### Results for crystals of space group R-3m: density of states near the Fermi level, density and Fermi velocity

This table gives calculated values of the density of states near the Fermi level, density and Fermi velocity for 12 crystals of space group R-3m. The calculations used PBEsol and were carried out in VASP. The mean atomic mass given in the table is not a result of the calculations. It follows directly from the chemical formula.

| crystal | DOS within 0.2 eV of the Fermi level (states/eV per atom) | mean atomic mass (u) | density (g/cm³) | mean Fermi velocity (×10⁵ m/s) |
|---|---|---|---|---|
| GaAuTe2 | 0.49 | 130.47 | 9.170 | 8.943 |
| VWC2 | 0.52 | 64.70 | 11.251 | 5.704 |
| MnPt | 1.01 | 125.01 | 14.378 | 3.665 |
| ZrWC2 | 0.29 | 74.77 | 10.998 | 5.994 |
| MgSi2 | 0.27 | 26.82 | 2.348 | 7.904 |
| TaNb | 1.42 | 136.93 | 12.621 | 5.306 |
| NiAuO2 | 0.54 | 71.92 | 10.707 | 2.847 |
| RuSi | 0.53 | 64.58 | 8.307 | 6.306 |
| MgSn | 0.31 | 71.51 | 5.046 | 12.879 |
| AlIn | 0.45 | 70.90 | 5.554 | 13.492 |
| Lu2BiAs | 0.19 | 158.46 | 10.410 | 7.024 |
| Hf2BO | 0.30 | 95.95 | 12.644 | 6.557 |

Among the crystals in the table, MnPt has the highest density, at 14.378 g/cm³, and MgSi2 has the lowest density, at 2.348 g/cm³. In general, the density tends to be lower where the Fermi velocity is higher. Hf2BO and NiAuO2 do not follow the tendency. The Fermi velocity is 6.557 ×10⁵ m/s for Hf2BO and 2.847 ×10⁵ m/s for NiAuO2, so higher for Hf2BO, while the density of Hf2BO (12.644 g/cm³) is higher than that of NiAuO2 (10.707 g/cm³).